For 10 crystals of space group I2_12_12_1, r2SCAN calculations in the unnamed plane-wave code yield the lattice parameter a, shear modulus and lattice parameter b shown in the table.

| crystal | a (Å) | shear modulus (GPa) | b (Å) |
|---|---|---|---|
| PNO | 4.4465 | 59 | 4.773 |
| AlGaAsP | 5.5707 | 50 | 5.571 |
| GaInAsN | 5.3214 | 46 | 5.365 |
| GaInAsP | 5.7903 | 40 | 5.794 |
| ZnSiSbAs | 5.8099 | 40 | 5.864 |
| ZnGeSbP | 5.7257 | 40 | 5.805 |
| AsNO | 4.7812 | 30 | 5.083 |
| MgSiSbAs | 6.0770 | 27 | 6.217 |
| CdAsP | 4.5965 | 25 | 7.626 |
| SbNO | 5.3197 | 12 | 5.834 |

The shear modulus ranges from 12 GPa for SbNO up to 59 GPa for PNO. Crystals with a higher shear modulus mostly have a smaller lattice parameter b.

AlGaAsP and AsNO go the other way. AlGaAsP has the higher shear modulus, 50 GPa against 30 GPa, and still its lattice parameter b is larger, 5.571 Å against 5.083 Å. We see a further exception in MgSiSbAs versus SbNO. The shear modulus of MgSiSbAs is higher (27 GPa against 12 GPa for SbNO), and still the lattice parameter b of MgSiSbAs is larger, at 6.217 Å against 5.834 Å. Moving one element down its group, the shear modulus falls at each step: PNO 59 GPa, AsNO 30 GPa, SbNO 12 GPa.